Calculated substitution energy and distance to the site's neighbours for silicon-doped crystals that contain arsenic

This table holds substitution energy and distance to the site's neighbours of 17 silicon-doped crystals that contain arsenic. Each value is a PET-OMAD-S result from UPET 0.3.1.

```
crystal	crystal structure	defect	substitution energy (eV)	mean distance to neighbours (Å)
InAs	rock salt	Si-doped, cell of 32 atoms	1.045	2.8079
ZrAs	P6_3/mmc	Si-doped, cell of 32 atoms	1.072	2.7472
InMo6As	Pm-3	Si-doped, cell of 32 atoms	-2.098	2.7172
AlAs	rock salt	Si-doped, cell of 32 atoms	0.692	2.5825
In8As5N3	I-4m2	Si-doped, cell of 32 atoms	1.299	2.5635
In4AsP3	P-43m	Si-doped, cell of 32 atoms	1.381	2.5505
In2AsP	P-4m2	Si-doped, cell of 32 atoms	1.341	2.5482
CdPt5As	P4/mmm	Si-doped, cell of 28 atoms	-1.462	2.4539
Al4Sb3As	P-43m	Si-doped, cell of 32 atoms	0.899	2.4404
AlGaSbAs	R3m	Si-doped, cell of 28 atoms	1.246	2.4385
AlGa3SbAs3	P3m1	Si-doped, cell of 32 atoms	0.885	2.4279
GaInAs2	R3m	Si-doped, cell of 28 atoms	0.835	2.4251
Al4GaAsP4	Cm	Si-doped, cell of 30 atoms	2.281	2.4025
AlGa2As3	C222	Si-doped, cell of 24 atoms	1.417	2.3996
GaAs	zinc blende	Si-doped, cell of 32 atoms	1.072	2.3784
InB2As2P	P3m1	Si-doped, cell of 24 atoms	0.234	2.3672
B2SbAs	P-4m2	Si-doped, cell of 32 atoms	-0.614	2.0449
```

Of all entries, Si-doped Al4GaAsP4 shows the highest substitution energy (2.281 eV) and Si-doped InMo6As the lowest (-2.098 eV). Across these crystals, substitution energy does not follow distance to the site's neighbours in any clear way. Nearly equal distance to the site's neighbours (2.7472 Å for Si-doped ZrAs, 2.7172 Å for Si-doped InMo6As) comes here with clearly different substitution energy, 1.072 eV against -2.098 eV.

Neutral defects only. Exchanged atoms come from or go to the pure elements.